Layer spacing, mean nearest-neighbour distance and interlayer binding energy of sheets that contain sulfur

For 9 sheets that contain sulfur, the layer spacing, mean nearest-neighbour distance and interlayer binding energy were calculated with MACE-MPA-0+D3(BJ) using MACE. The results are collected in the following table.

| crystal | form | layer spacing (Å) | mean nearest-neighbour distance (Å) | binding energy of the two layers (J/m²) |
|---|---|---|---|---|
| MoS2 | parallel, S over a hollow | 6.13 | 2.41 | 0.56 |
| MoTeS | turned 180°, S over Mo | 6.61 | 2.52 | 0.51 |
| SnS2 | parallel, S over a deeper S | 5.56 | 2.58 | 0.40 |
| ZrS2 | turned 180°, S over a deeper S | 5.86 | 2.56 | 0.39 |
| WSeS | turned 180°, S over Se | 6.79 | 2.45 | 0.34 |
| WS2 | turned 180°, S over S | 6.64 | 2.41 | 0.33 |
| SiSnCS | turned 180°, Sn over Sn | 7.40 | 2.00 | 0.24 |
| InS | parallel, S over S | 8.83 | 2.53 | 0.19 |
| Ga2SeS | parallel, S over Se | 8.39 | 2.41 | 0.19 |

The crystals InS and SnS2 mark the two ends of the range in layer spacing, with 8.83 Å and 5.56 Å, respectively. The data suggest an inverse link between layer spacing and interlayer binding energy, in the sense that a lower interlayer binding energy is mostly found together with a larger layer spacing. Against this tendency, MoS2 has a larger layer spacing than SnS2 (6.13 Å and 5.56 Å) but a higher interlayer binding energy (0.56 J/m² and 0.40 J/m²). With a layer spacing of 6.61 Å, MoTeS is nearly matched by WS2 (6.64 Å) in this respect, yet the interlayer binding energy differs markedly, being 0.51 J/m² for MoTeS and 0.33 J/m² for WS2.